Computed density and mean nearest-neighbour distance for crystals that contain tungsten

Below are calculated values for 9 crystals that contain tungsten. The table gives the density and mean nearest-neighbour distance, computed with HSEsol in the unnamed plane-wave code. The formula alone gives the mean atomic mass. No calculation was needed for it.

\begin{tabular}{lrrr}
\hline
crystal & mean atomic mass (u) & density (g/cm³) & mean nearest-neighbour distance (Å) \\
\hline
CoW (Pmma) & 121.39 & 16.263 & 2.541 \\
TaW2CN2 (Cm) & 98.11 & 16.033 & 2.164 \\
W6Si2Ge (P-62m) & 136.87 & 15.656 & 2.550 \\
WMoN (Imma) & 97.93 & 13.845 & 2.094 \\
WGe2 (I4/mmm) & 109.70 & 12.450 & 2.646 \\
Nb4WC2N3 (P-6m2) & 62.15 & 9.792 & 2.196 \\
WO3 (P4/nmm) & 57.96 & 7.087 & 1.804 \\
W2S3O3 (C2/m) & 63.98 & 5.155 & 1.989 \\
WS3 (P4/nmm) & 70.00 & 3.934 & 2.194 \\
\hline
\end{tabular}

At the top of the range in mean nearest-neighbour distance is WGe2, with 2.646 Å. At the bottom is WO3, with 1.804 Å. In general, a higher mean atomic mass goes with a larger mean nearest-neighbour distance. Compare WMoN with Nb4WC2N3. The mean atomic mass is 97.93 u for WMoN and 62.15 u for Nb4WC2N3. The mean nearest-neighbour distance is 2.094 Å for WMoN and 2.196 Å for Nb4WC2N3, so it is smaller for the crystal with the higher mean atomic mass.